**Computed basal-plane Drude plasma energies of selected crystals that contain ruthenium**

Calculated values of basal-plane Drude plasma energies for 7 crystals that contain ruthenium follow. Method: PBE. Program: FLEUR. The crystal structures were relaxed beforehand with PBEsol. The mean atomic mass is not a calculated result. It follows from the formula.

| crystal | structure | basal-plane Drude plasma energy (eV) | mean atomic mass (u) |
|---|---|---|---|
| PtRu | P4/mmm | 8.7 | 148.07 |
| RhRu | R-3m | 9.6 | 101.99 |
| RuMo | WC type | 7.7 | 98.51 |
| IrRu | WC type | 8.2 | 146.64 |
| FeRu | WC type | 7.3 | 78.46 |
| RuOs | WC type | 8.2 | 145.65 |
| NiRu | R-3m | 8.0 | 79.88 |

- Range of the basal-plane Drude plasma energy: from 7.3 eV for FeRu to 9.6 eV for RhRu.
- Where the mean atomic mass is higher, the basal-plane Drude plasma energy is usually higher too.
- Compare IrRu and RhRu: mean atomic mass 146.64 u against 101.99 u, basal-plane Drude plasma energy 8.2 eV against 9.6 eV. Despite the higher mean atomic mass, IrRu has the lower basal-plane Drude plasma energy.